Using SIESTA 5.4.2 with PBE, we computed the mean nearest-neighbour distance and work function of 12 films with (001) faces that contain silicon. The table summarizes the results.

| crystal | crystal structure | film | mean nearest-neighbour distance (Å) | work function (eV) |
|---|---|---|---|---|
| BaSi(001) | Cmcm | 6.2 Å | 2.90 | 2.1 |
| CaSi(001) | Cmcm | 3.9 Å | 2.70 | 2.4 |
| Ca3Sc2Si5(001) | – | 10 Å, Sc at the surface | 2.70 | 3.5 |
| TiSi(001) | Pnma | 10.0 Å | 2.48 | 3.8 |
| TiSi2(001) | Cmcm | 7.1 Å | 2.48 | 4.2 |
| Ni2SiGe(001) | P2_1/m | 17.3 Å | 2.33 | 4.3 |
| CoNi2Si3(001) | – | 8 Å, Co at the surface | 2.28 | 4.4 |
| CoNiSiGe(001) | P2_1 | 4.6 Å | 2.37 | 4.4 |
| NiSi(001) | – | 8 Å, Ni at the surface | 2.29 | 4.4 |
| RuSi(001) | P2_13 | 4.7 Å | 2.41 | 4.6 |
| Ni2PdSi3(001) | – | 8 Å, Pd at the surface | 2.31 | 4.6 |
| Ni2PtSi3(001) | – | 8 Å, Pt at the surface | 2.32 | 4.7 |

The largest work function in the table belongs to Ni2PtSi3(001) (4.7 eV), the smallest to BaSi(001) (2.1 eV). Across the table, work function and mean nearest-neighbour distance mostly move in opposite directions, a larger work function usually meaning a smaller mean nearest-neighbour distance. Despite a work function of 4.7 eV, larger than the 4.4 eV of CoNi2Si3(001), Ni2PtSi3(001) has a mean nearest-neighbour distance of 2.32 Å, which is larger than the 2.28 Å of CoNi2Si3(001). For the 6 crystals that contain nickel, the mean work function is 4.5 eV, compared with 3.4 eV for all other entries.